### Table of Drude plasma energy, mean nearest-neighbour distance, density of states near the Fermi level and density for elemental crystals

For 16 elemental crystals, the Drude plasma energy, mean nearest-neighbour distance, density of states near the Fermi level and density were calculated with AM05 in VASP. The results are listed in the table below.

```
crystal	structure	Drude plasma energy (eV)	mean nearest-neighbour distance (Å)	DOS within 0.2 eV of the Fermi level (states/eV per atom)	density (g/cm³)
Ir	fcc	10.8	2.7041	0.91	22.83
Ta	bcc	9.1	2.8396	1.29	17.05
Pt	fcc	8.9	2.7624	1.77	21.73
Ru	hcp	8.9	2.6244	0.78	12.69
Mo	bcc	8.8	2.7083	0.62	10.42
Os	hcp	8.6	2.6632	0.58	22.90
W	bcc	7.8	2.7167	0.45	19.78
Mg	hcp	7.6	3.1700	0.43	1.79
Li	bcc	6.7	2.9848	0.48	0.56
Ti	bcc	6.2	2.7805	2.17	4.80
Hf	hcp	4.3	3.0912	0.79	13.75
Zr	hcp	4.1	3.1547	1.01	6.73
Rb	bcc	3.7	4.9107	0.90	1.56
Ti	P6/mmm	3.3	2.6682	0.96	4.84
Ba	bcc	2.9	4.2909	1.25	3.75
Sr	bcc	2.5	4.0873	1.21	2.77
```

The Drude plasma energy is highest for Ir (10.8 eV) and lowest for Sr (2.5 eV). As a rule, a higher density goes with a higher Drude plasma energy, though not in every case.

Compare Ti (P6/mmm) (density 4.84 g/cm³, Drude plasma energy 3.3 eV) with Li (density 0.56 g/cm³, Drude plasma energy 6.7 eV). The density is higher for Ti (P6/mmm), but the Drude plasma energy is lower, contrary to the tendency. Another exception is Os. Its density of 22.90 g/cm³ is higher than the 17.05 g/cm³ of Ta, yet its Drude plasma energy, 8.6 eV, is lower than that of Ta (9.1 eV).